Results for crystals with the fcc structure: lattice parameter a, Debye temperature, Poisson's ratio and Young's modulus

Below you will find lattice parameter a, Debye temperature, Poisson's ratio and Young's modulus of 17 crystals with the fcc structure. The numbers come from PET-OMAD-S calculations run in UPET.

```
crystal  a (Å)  elastic Debye temperature (K)  Poisson's ratio  Young's modulus (GPa)
Ir       3.829                          462.1           0.2247                 637.10
Ru       3.768                          561.8           0.2410                 507.99
Fe       3.404                          705.0           0.2301                 486.33
Re       3.880                          359.2           0.3239                 388.42
Be       3.164                         1268.6           0.1719                 263.64
Mn       3.461                          462.8           0.3691                 217.84
Cu       3.564                          350.8           0.3475                 139.19
Ag       4.050                          254.2           0.3388                 107.97
Al       4.015                          482.4           0.3018                  96.99
Hf       4.423                          178.2           0.3752                  82.35
Sc       4.551                          319.0           0.2901                  61.99
Y        4.975                          231.7           0.2384                  57.48
Au       4.077                          126.0           0.4473                  50.20
Mg       4.483                          359.7           0.3204                  43.93
Pb       4.935                           91.1           0.4029                  22.66
Ca       5.451                          217.8           0.2968                  21.58
La       5.130                           51.1           0.4716                   4.74
```

Sorting by lattice parameter a mostly sorts by Young's modulus in reverse: crystals with a larger lattice parameter a generally show a lower Young's modulus. Ir goes against this: its lattice parameter a is larger than that of Be (3.829 Å against 3.164 Å), yet its Young's modulus is higher (637.10 GPa against 263.64 GPa). Re and Cu do not follow the trend either. The lattice parameter a of Re is larger (3.880 Å versus 3.564 Å), while its Young's modulus is higher (388.42 GPa versus 139.19 GPa for Cu). The largest lattice parameter a in the table belongs to Ca, at 5.451 Å, and the smallest to Be, at 3.164 Å.